For 11 films that contain oxygen I have put together the surface energy and mean nearest-neighbour distance below. None of these numbers are measured. They come from rigid-ion Morse calculations run in LAMMPS.

```
crystal,crystal structure,film,surface energy (J/m²),mean nearest-neighbour distance (Å)
MgSiO3(001),C2/c,4.9 Å,1.488,1.663
ZrSiO4(001),I4_1/a,10.6 Å,1.729,1.718
TiGeO4(100),Cmmm,6.4 Å,1.708,1.810
ZrTiO4(100),Pmn2_1,3.9 Å,0.830,1.819
ScAlO3(001),C2/m,6.4 Å,1.278,1.897
TiSnO4(100),Pmn2_1,9.2 Å,2.224,1.900
MgZn2O3(010),Imm2,9.8 Å,1.284,1.933
MgZnO2(11-20),R3m,9.8 Å,1.278,1.936
Li2O(111),antifluorite,16.0 Å,0.650,1.998
Mg2ZnO3(010),Immm,4.2 Å,1.061,2.098
Gd2O3(0001),P-3m1,6.0 Å,0.551,2.319
```

The mean nearest-neighbour distance and the surface energy mostly move in opposite directions here, with a larger mean nearest-neighbour distance usually meaning a lower surface energy. An example that does not fit is TiSnO4(100), whose mean nearest-neighbour distance of 1.900 Å is larger than the 1.663 Å of MgSiO3(001), while its surface energy, at 2.224 J/m², is higher than the 1.488 J/m² of MgSiO3(001).

The surface energy is highest for TiSnO4(100) (2.224 J/m²) and lowest for Gd2O3(0001) (0.551 J/m²). With a mean nearest-neighbour distance of 1.897 Å, ScAlO3(001) is very close to TiSnO4(100) at 1.900 Å. Even so, the surface energy of ScAlO3(001) is 1.278 J/m², clearly apart from the 2.224 J/m² of TiSnO4(100).